### Calculated density of states near the Fermi level, net spin moment per atom, mean nearest-neighbour distance and surface energy for films with (110) faces

For 10 films with (110) faces, I calculated the density of states near the Fermi level, net spin moment per atom, mean nearest-neighbour distance and surface energy with PBEsol in VASP, and the results are in the table below.

```
crystal,crystal structure,film,DOS within 0.2 eV of the Fermi level (states/eV per atom),net moment per atom (μB),mean nearest-neighbour distance (Å),surface energy (J/m²)
FeW3(110),Fm-3m,6.5 Å,1.0,0.375,2.601,3.2
MnFe3NiPt(110),P4mm,3.6 Å,1.2,2.286,2.419,2.7
FeCo(110),CsCl type,11.9 Å,0.7,2.215,2.390,2.6
ScTaFeRu(110),P4mm,6.6 Å,1.0,0.162,2.578,2.5
Fe2NiSi(110),F-43m,7.9 Å,0.9,1.173,2.372,2.2
MnZn(110),CsCl type,12.5 Å,0.8,1.538,2.548,1.9
Fe3Sn(110),Fm-3m,6.3 Å,1.0,1.835,2.520,1.8
Ti2ZnAg(110),P4/mmm,4.0 Å,1.3,0.541,2.672,1.7
CePt(110),Cmcm,3.6 Å,4.7,0.492,2.709,1.4
CoAg2Sn(110),F-43m,9.0 Å,1.0,0.252,2.667,1.0
```

Crystals with a larger mean nearest-neighbour distance mostly have a higher density of states near the Fermi level as well, though not in every case. Against this, FeW3(110) has a larger mean nearest-neighbour distance than MnFe3NiPt(110) (2.601 Å against 2.419 Å), while its density of states near the Fermi level is lower: 1.0 states/eV per atom against 1.2 states/eV per atom. CePt(110) has the highest density of states near the Fermi level in the table, at 4.7 states/eV per atom, and FeCo(110) the lowest, at 0.7 states/eV per atom.